Calculated minimum direct gaps, crystals of space group Cmcm that contain oxygen

The minimum direct gaps given here for 13 crystals of space group Cmcm that contain oxygen came from PBE0@PBE calculations run in GPAW. The crystal structures had been relaxed with PBE before these calculations. The column of mean atomic mass was derived from the chemical formula alone and was not calculated.

```
crystal,mean atomic mass (u),minimum direct gap (eV)
CaBi2O4,74.6,2.9
Zr3N2O3,43.7,5.2
MgSn2O5,42.7,4.1
SrPbO3,68.6,2.7
ZnSeO4,34.7,4.8
CdSn2O5,53.7,2.6
Hf3N2O3,76.4,5.5
CdSeO4,42.6,4.5
ZnSn2O5,47.8,3.4
TaSbO5,54.7,4.8
Ga2O3,37.5,3.4
La3NbO7,56.5,5.6
RbHO,34.2,5.4
```

The minimum direct gap was largest for La3NbO7 and smallest for CdSn2O5, with values of 5.6 eV and 2.6 eV. The minimum direct gap and the mean atomic mass showed no clear relation in this table.

Although Hf3N2O3 and La3NbO7 were close in minimum direct gap, at 5.5 eV and 5.6 eV, their mean atomic masses of 76.4 u and 56.5 u were clearly apart. The mean minimum direct gap was 3.4 eV for the 3 crystals that contain tin and 4.5 eV for the rest.